We run the unnamed code with PBEsol on 7 crystals of space group P-1 and report their calculated volume per atom, band gap and density in the table.

<table>
<tr><th>crystal</th><th>volume per atom (Å³)</th><th>band gap (eV)</th><th>density (g/cm³)</th></tr>
<tr><td>TaNbO5</td><td>11.986</td><td>2.8</td><td>7.0</td></tr>
<tr><td>Zn2AsHO5</td><td>11.522</td><td>2.5</td><td>4.6</td></tr>
<tr><td>LiZrC4</td><td>11.572</td><td>0.0</td><td>3.5</td></tr>
<tr><td>FeRh2Se4</td><td>17.003</td><td>0.0</td><td>8.1</td></tr>
<tr><td>HfTi2VO8</td><td>10.690</td><td>0.0</td><td>5.9</td></tr>
<tr><td>Zr3HfSi8</td><td>16.199</td><td>0.0</td><td>5.8</td></tr>
<tr><td>FeRh2Te4</td><td>20.572</td><td>0.0</td><td>8.9</td></tr>
</table>

At 8.9 g/cm³, the density of FeRh2Te4 exceeds that of every other crystal here, and at 3.5 g/cm³, the density of LiZrC4 falls below all the rest. A larger volume per atom tends to go with a higher density in this set. LiZrC4 and HfTi2VO8 run against this tendency: LiZrC4 has the larger volume per atom of the two (11.572 Å³ against 10.690 Å³), yet its density, 3.5 g/cm³, is lower than that of HfTi2VO8, 5.9 g/cm³. For every crystal, density is the ratio of mean atomic mass to volume per atom. A factor of 1.6605 converts u per Å³ into g/cm³.